Below are the mean nearest-neighbour distance, formation energy and density for 13 crystals that contain cobalt. All values come from PET-OMat-S calculations that I ran in UPET.

| crystal | structure | mean nearest-neighbour distance (Å) | formation energy (eV/atom) | density (g/cm³) |
|---|---|---|---|---|
| VCoB2 | I-4m2 | 1.9739 | -0.5908 | 6.447 |
| Co4SiGe | Pmc2_1 | 2.3335 | -0.3009 | 8.371 |
| BeAlCo2 | Heusler | 2.3713 | -0.4255 | 6.223 |
| ZrCo6SiGe5 | P6mm | 2.4432 | -0.3613 | 8.167 |
| MnCo2Ni | Pmm2 | 2.4568 | 0.0240 | 8.701 |
| GdCo2Ge2 | I4/mmm | 2.4919 | -0.5999 | 8.634 |
| CoNi2Pd | C2/m | 2.5052 | 0.0470 | 9.741 |
| Co3Pd2 | P-3m1 | 2.5227 | 0.0670 | 10.097 |
| Mn4CoNi2Pt | P4mm | 2.5336 | -0.1329 | 9.539 |
| Ta4AlCo8Ag3 | I4/mmm | 2.5341 | -0.0233 | 11.841 |
| CoNiRu2 | P-6m2 | 2.5405 | 0.1470 | 10.736 |
| Co2Ir | Immm | 2.5440 | 0.0430 | 14.381 |
| CoCu3Ag | Imm2 | 2.5444 | 0.2013 | 9.211 |

I see a tendency for the mean nearest-neighbour distance to follow the formation energy: where the formation energy is higher, the mean nearest-neighbour distance is mostly larger too. I find that Co4SiGe and GdCo2Ge2 break the tendency. Co4SiGe has the higher formation energy (-0.3009 eV/atom to -0.5999 eV/atom), while its mean nearest-neighbour distance, 2.3335 Å, is smaller than that of GdCo2Ge2, 2.4919 Å. CoCu3Ag has the highest formation energy in the table, at 0.2013 eV/atom, and GdCo2Ge2 the lowest formation energy, at -0.5999 eV/atom. The 3 crystals that contain germanium have a mean formation energy of -0.4207 eV/atom. For the others the mean is -0.0643 eV/atom.